Values of density of states near the Fermi level and work function for 9 single layers that contain selenium. They were calculated in VASP 6.6.1 with LDA. The crystal structures come from an earlier relaxation with PBE+D3(BJ).

```
crystal     DOS within 0.2 eV of the Fermi level (states/eV per atom)  work function (eV)
HfSn3Se8                                                          0.1                6.03
Hf3TiSe8                                                          0.1                5.51
TaSn2SeS5                                                         0.2                6.03
HfSnSe4                                                           0.2                6.03
TiSeS                                                             0.3                5.67
Hf3TaSe5S3                                                        0.3                5.35
ReMoSe4                                                           0.4                4.60
TiTaSe2S2                                                         0.5                5.33
VSe2                                                              0.8                5.31
```

A larger work function mostly goes with a lower density of states near the Fermi level in this table. TaSn2SeS5 goes against this: its work function is larger than that of Hf3TiSe8 (6.03 eV against 5.51 eV), yet its density of states near the Fermi level is higher (0.2 states/eV per atom against 0.1 states/eV per atom). Mean work function: 6.03 eV for the 3 crystals that contain tin, 5.29 eV for the rest. Compare Hf3TaSe5S3 with VSe2. Work function: 5.35 eV and 5.31 eV, nearly the same. Density of states near the Fermi level: 0.3 states/eV per atom and 0.8 states/eV per atom, clearly different.